# Computed maximum shift of a host atom, outward shift of the neighbours and defect formation energy for indium vacancies in crystals that contain nitrogen

Here are 9 indium vacancies in crystals that contain nitrogen, each with its maximum shift of a host atom, outward shift of the neighbours and defect formation energy as calculated using MACE-MPA-0+D3(BJ) in MACE 0.3.16.

\begin{tabular}{lrrrrr}
\hline
crystal & crystal structure & defect & max. shift of a host atom (Å) & mean outward shift of neighbours (Å) & defect formation energy (eV) \\
\hline
YSc2InN4 & P4mm & In vacancy, cell of 31 atoms & 0.2 & 0.113 & 3.026 \\
Y2InN3 & Immm & In vacancy, cell of 29 atoms & 0.2 & 0.159 & 3.441 \\
Sc3InN4 & Pmmm & In vacancy, cell of 31 atoms & 0.1 & 0.065 & 3.641 \\
InN & wurtzite & In vacancy, cell of 35 atoms & 0.1 & 0.100 & 4.805 \\
Ga2InN3 & P6\_3mc & In vacancy, cell of 35 atoms & 0.2 & 0.013 & 5.288 \\
InAlN2 & P3m1 & In vacancy (site 1 of 3), cell of 35 atoms & 0.1 & -0.066 & 5.497 \\
AlGaIn6N8 & P3m1 & In vacancy (site 2 of 2), cell of 31 atoms & 0.2 & 0.079 & 5.625 \\
ScAl2In3N6 & P3m1 & In vacancy (site 2 of 3), cell of 35 atoms & 0.2 & 0.016 & 5.728 \\
Ga2In3N5 & R3m & In vacancy (site 1 of 3), cell of 29 atoms & 0.1 & -0.009 & 5.829 \\
\hline
\end{tabular}

A higher defect formation energy tends to go with a smaller outward shift of the neighbours in this table. One pair that breaks the pattern is the In vacancy in AlGaIn6N8 and the In vacancy in Ga2InN3. Although the In vacancy in AlGaIn6N8 has a higher defect formation energy (5.625 eV, compared with 5.288 eV for the In vacancy in Ga2InN3), its outward shift of the neighbours is larger (0.079 Å, compared with 0.013 Å). For outward shift of the neighbours, the In vacancy in Y2InN3 sits at the upper end of the table with 0.159 Å and the In vacancy in InAlN2 at the lower end with -0.066 Å. All defects considered are neutral. Their energies are given for atoms swapped with the pure elements.